The table lists the minimum direct gap, effective electron mass and effective hole mass of 6 crystals that contain sulfur, calculated with PBEsol+D3 in GPAW. The geometries used here had been relaxed with PBE.

| crystal | structure | minimum direct gap (eV) | electron mass (mₑ) | hole mass (mₑ) |
|---|---|---|---|---|
| KS | P-62m | 1.689 | 0.5 | 1.880 |
| NaS | P-62m | 1.589 | 0.4 | 1.041 |
| Zn2BeTeS2 | Imm2 | 1.342 | 0.2 | 0.467 |
| MgZn2TeS2 | Imm2 | 1.144 | 0.2 | 0.570 |
| CaZn2TeS2 | Imm2 | 0.735 | 0.2 | 0.840 |
| Zn2CdTeS2 | Imm2 | 0.532 | 0.1 | 0.517 |

The largest effective electron mass in the table belongs to KS, at 0.5 mₑ. The smallest effective electron mass belongs to Zn2CdTeS2, at 0.1 mₑ. The minimum direct gap and the effective electron mass generally rise together across the table.